**Crystals of the CsCl type: mean nearest-neighbour distance, Fermi velocity and density of states near the Fermi level**

This table covers 6 crystals of the CsCl type. It gives their mean nearest-neighbour distance, Fermi velocity and density of states near the Fermi level, calculated with r2SCAN-L. The program was VASP.

```
crystal  mean nearest-neighbour distance (Å)  mean Fermi velocity (×10⁵ m/s)  DOS within 0.2 eV of the Fermi level (states/eV per atom)
CdO                                     2.52                            1.39                                                        0.4
AgRu                                    2.73                            3.32                                                        1.7
TiPt                                    2.75                            3.86                                                        1.4
PtRu                                    2.70                            3.95                                                        1.5
NbPt                                    2.81                            4.24                                                        1.6
AlRu                                    2.59                            5.48                                                        0.8
```

The largest mean nearest-neighbour distance belongs to NbPt, at 2.81 Å. The smallest mean nearest-neighbour distance belongs to CdO, at 2.52 Å. The density of states near the Fermi level and the mean nearest-neighbour distance tend to rise together. A higher density of states near the Fermi level usually comes with a larger mean nearest-neighbour distance. Not every pair fits. For AgRu the density of states near the Fermi level is 1.7 states/eV per atom and the mean nearest-neighbour distance is 2.73 Å. For TiPt they are 1.4 states/eV per atom and 2.75 Å. The mean nearest-neighbour distance of AgRu is smaller, although its density of states near the Fermi level is higher.